## Table of band gap, ionisation energy, surface energy and electron affinity: films that contain nitrogen

This table holds calculated band gap, ionisation energy, surface energy and electron affinity for 20 films that contain nitrogen. The method is r2SCAN, and the program is the unnamed code.

| crystal | crystal structure | film | band gap (eV) | ionisation energy (eV) | surface energy (J/m²) | electron affinity (eV) |
|---|---|---|---|---|---|---|
| Si2N2O(110) | Cmc2_1 | 14.1 Å | 4.33 | 6.92 | 2.031 | 2.59 |
| HC2N3(110) | Cmc2_1 | 11.6 Å | 3.37 | 6.82 | 0.319 | 3.45 |
| MgGa2SiN4(100) | I-42m | 11.4 Å | 0.46 | 6.09 | 3.510 | 5.63 |
| Si3N4(0001) | P6_3/m | 4.4 Å | 1.68 | 5.99 | 3.178 | 4.31 |
| GaN(110) | zinc blende | 6.4 Å | 1.98 | 5.96 | 1.997 | 3.98 |
| Sn3N4(0001) | P6_3/m | 8.7 Å | 0.33 | 5.91 | 1.834 | 5.58 |
| Si3As3N(0001) | P6_3/m | 5.7 Å | 1.21 | 5.56 | 0.397 | 4.35 |
| Al5GaN6(10-10) | P31m | 4.7 Å | 2.43 | 5.54 | 2.582 | 3.11 |
| CdCN2(10-10) | R-3m | 6.1 Å | 0.83 | 5.43 | 0.784 | 4.60 |
| AlBN2(11-20) | P3m1 | 5.7 Å | 2.92 | 5.41 | 0.204 | 2.49 |
| ScInN2(11-20) | P3m1 | 7.1 Å | 1.62 | 4.69 | 1.606 | 3.07 |
| Mg2TaN3(010) | C2/m | 9.2 Å | 0.87 | 4.68 | 3.263 | 3.81 |
| La2SeNF(110) | C2/m | 15.1 Å | 2.41 | 4.42 | 0.906 | 2.02 |
| YGaIn2N4(010) | Cm | 3.6 Å | 1.78 | 4.28 | 1.140 | 2.50 |
| YAlInN3(11-20) | P3m1 | 9.7 Å | 0.83 | 3.86 | 1.588 | 3.02 |
| ScAlN2(110) | P4/mmm | 15.0 Å | 1.53 | 3.75 | 1.108 | 2.22 |
| Sc2GaN3(100) | Cmc2_1 | 10.7 Å | 1.39 | 3.09 | 1.655 | 1.70 |
| YScN2(010) | C2/m | 8.3 Å | 0.59 | 2.99 | 2.570 | 2.39 |
| YCN(010) | C2/m | 7.4 Å | 0.48 | 2.93 | 1.305 | 2.45 |
| Mg3N2(11-20) | R-3c | 5.4 Å | 0.53 | 2.91 | 1.638 | 2.37 |

Of all entries, MgGa2SiN4(100) has the largest electron affinity (5.63 eV) and Sc2GaN3(100) the smallest (1.70 eV). By and large, the crystals with the larger electron affinity are also those with the higher ionisation energy. Against this tendency, the electron affinity of CdCN2(10-10) exceeds that of Si2N2O(110) (4.60 eV against 2.59 eV), while its ionisation energy is lower: 5.43 eV against 6.92 eV. Sn3N4(0001) likewise runs against the trend. Its electron affinity of 5.58 eV is larger than the 3.45 eV of HC2N3(110), while its ionisation energy of 5.91 eV is lower than the 6.82 eV of HC2N3(110).